### Crystals that contain germanium compared by minimum direct gaps

The table below lists the minimum direct gaps of 11 crystals that contain germanium, calculated with r2SCAN in VASP. The structures used here come from an earlier relaxation with rev-vdW-DF2. The mean atomic mass in the table is not a calculated result. It follows directly from the formula.

<table>
<tr><th>crystal</th><th>minimum direct gap (eV)</th><th>mean atomic mass (u)</th></tr>
<tr><td>GeSb2S4 (R3m)</td><td>0.2</td><td>63.5</td></tr>
<tr><td>GeBiSb3Te7 (P3m1)</td><td>0.3</td><td>128.3</td></tr>
<tr><td>GeBiSbSe4 (Cm)</td><td>0.4</td><td>102.8</td></tr>
<tr><td>HfZnGe2O5 (P3m1)</td><td>0.4</td><td>52.1</td></tr>
<tr><td>Sc2Ge2Te5 (P-3m1)</td><td>0.7</td><td>97.0</td></tr>
<tr><td>Sc2Ge2Se5 (P-3m1)</td><td>1.0</td><td>70.0</td></tr>
<tr><td>Sc2Ge2S5 (P-3m1)</td><td>1.1</td><td>43.9</td></tr>
<tr><td>Sc2Ge2O5 (P-3m1)</td><td>1.2</td><td>35.0</td></tr>
<tr><td>TiGeO4 (P-4m2)</td><td>2.5</td><td>30.7</td></tr>
<tr><td>ZrGeCl6 (P-31m)</td><td>2.8</td><td>47.1</td></tr>
<tr><td>SiGeO4 (P-4m2)</td><td>3.9</td><td>27.5</td></tr>
</table>

A higher mean atomic mass tends to come with a smaller minimum direct gap in this table. It does not hold for GeBiSbSe4 and GeSb2S4. Here the crystal with the higher mean atomic mass, GeBiSbSe4 (102.8 u against 63.5 u), is also the one whose minimum direct gap is larger (0.4 eV against 0.2 eV).

Likewise, Sc2Ge2Se5 does not follow the pattern relative to HfZnGe2O5. Its mean atomic mass is higher (70.0 u, compared with 52.1 u for HfZnGe2O5), and yet its minimum direct gap of 1.0 eV is larger than the value of 0.4 eV for HfZnGe2O5. In the series Sc2Ge2O5 1.2 eV, Sc2Ge2S5 1.1 eV, Sc2Ge2Se5 1.0 eV, Sc2Ge2Te5 0.7 eV, only one element changes, moving down its group, and the minimum direct gap goes down at every step. Of all the crystals listed, SiGeO4 comes out with the largest minimum direct gap (3.9 eV), while GeSb2S4 has the smallest (0.2 eV). The 3 crystals that contain antimony have a mean minimum direct gap of 0.3 eV, the others one of 1.7 eV.